For 9 crystals of space group P-43m, band gap, effective hole mass and density were calculated with PBE in VASP and are tabulated below.

```
crystal      band gap (eV)  hole mass (mₑ)  density (g/cm³)
Y2Mg3P4              1.429            0.57              2.6
Sc3BePS4             1.315            1.13              2.8
MgZn3O4              1.272            0.61              4.8
MgZn3Te4             1.237            0.23              4.9
Al3InAs4             1.148            0.19              4.1
Ga3BP4               1.107            0.30              3.9
Zr4Co4Sb3As          1.042            1.39              7.9
Zn4TeSe3             0.945            0.20              5.2
NbAu3Se4             0.405            0.44              7.2
```

A higher density tends to go with a smaller band gap. Compared with Ga3BP4, MgZn3O4 has a higher density, 4.8 g/cm³ against 3.9 g/cm³, but a larger band gap, 1.272 eV against 1.107 eV. Averaged over the 3 crystals that contain phosphorus, the density is 3.1 g/cm³. The remaining crystals average 5.7 g/cm³. The density ranges from 2.6 g/cm³ for Y2Mg3P4 to 7.9 g/cm³ for Zr4Co4Sb3As.